Lattice parameter a and density of crystals of space group P3m1 that contain carbon

Listed below are 7 crystals of space group P3m1 that contain carbon together with their lattice parameter a and density. All values were obtained from PBEsol calculations performed in GPAW 26.7.0.

| crystal | a (Å) | density (g/cm³) |
|---|---|---|
| Si4Ge3Sn2C3 | 3.64 | 4.788 |
| SiGeC | 3.28 | 4.529 |
| HfNbSi2C4 | 3.27 | 6.197 |
| Zr3Ti3C4 | 3.18 | 5.623 |
| ZrVWC3 | 3.10 | 9.552 |
| TaNbVC3 | 3.09 | 9.702 |
| TaMoAsC | 3.06 | 11.307 |

Across the table, the density mostly falls as the lattice parameter a rises, though not in every case. One case that departs from this is Si4Ge3Sn2C3, whose lattice parameter a of 3.64 Å exceeds the 3.28 Å of SiGeC, while its density of 4.788 g/cm³ is higher than the 4.529 g/cm³ of SiGeC. For the 3 crystals that contain silicon, the lattice parameter a averages 3.40 Å. The other crystals average 3.11 Å. Within the table, the lattice parameter a is largest for Si4Ge3Sn2C3, at 3.64 Å, and smallest for TaMoAsC, at 3.06 Å.